Calculated energy above the bulk and minimum direct gap of sheets that contain selenium

For 16 sheets that contain selenium we compute the energy above the bulk and minimum direct gap with rev-vdW-DF2 in Quantum ESPRESSO. The table gives the values.

| crystal | form | energy above the bulk (J/m²) | minimum direct gap (eV) |
|---|---|---|---|
| MgIn2Se4 | 2 layers | 0.243 | 0.468 |
| HfPtSe2S2 | 2 layers | 0.365 | 0.510 |
| WMoTe3Se | 3 layers | 0.358 | 0.657 |
| ZrSn2Se6 | single layer | 0.292 | 0.670 |
| WMoSe2S2 | 2 layers | 0.419 | 0.944 |
| CdSnSeS | single layer | 0.305 | 0.976 |
| Sb2TeSe2 | single layer | 0.363 | 0.983 |
| Ge5Sn3Se4S4 | single layer | 0.512 | 0.990 |
| PtSeS | 2 layers | 0.406 | 1.001 |
| Ge3SnSe4 | 2 layers | 0.435 | 1.113 |
| Mo3TeSe5 | 2 layers | 0.363 | 1.205 |
| Mg2Al2Se5 | single layer | 0.242 | 1.391 |
| W2TeSe3 | single layer | 0.347 | 1.452 |
| MoSe2 | 2 layers | 0.366 | 1.471 |
| WSe2 | 2 layers | 0.362 | 1.560 |
| Ga2InSe3 | single layer | 0.253 | 1.699 |

Ga2InSe3 has the largest minimum direct gap in the table (1.699 eV), and MgIn2Se4 has the smallest minimum direct gap (0.468 eV). We find no clear connection between the minimum direct gap and the energy above the bulk here. Close values of the minimum direct gap (0.983 eV for Sb2TeSe2, 0.990 eV for Ge5Sn3Se4S4) do not bring close values of the energy above the bulk, which are 0.363 J/m² and 0.512 J/m².